Band gap and ionisation energy of sheets that contain sulfur

Below are 9 sheets that contain sulfur. For each one the table gives the band gap and ionisation energy, as calculated with LDA in GPAW. Structure relaxation was done separately, with r2SCAN+rVV10, ahead of the calculations reported here.

| crystal | form | band gap (eV) | ionisation energy (eV) |
|---|---|---|---|
| CoSbS3 | 2 layers | 0.1 | 5.31 |
| PdS2 | 2 layers | 0.5 | 5.44 |
| Hf2TiS6 | 2 layers | 0.6 | 6.35 |
| GeSnSeS | 2 layers | 0.9 | 5.05 |
| Sc2Ge2S5 | 2 layers | 0.9 | 6.26 |
| WS2 | 5 layers | 1.1 | 5.37 |
| W2Te3S | single layer | 1.1 | 5.06 |
| SnPS3 | 3 layers | 1.5 | 5.91 |
| MgSnP2S6 | single layer | 1.8 | 5.84 |

At the top end of the band gap range sits MgSnP2S6 with 1.8 eV, and at the bottom end sits CoSbS3 with 0.1 eV. In this table, band gap and ionisation energy show no clear relation to each other.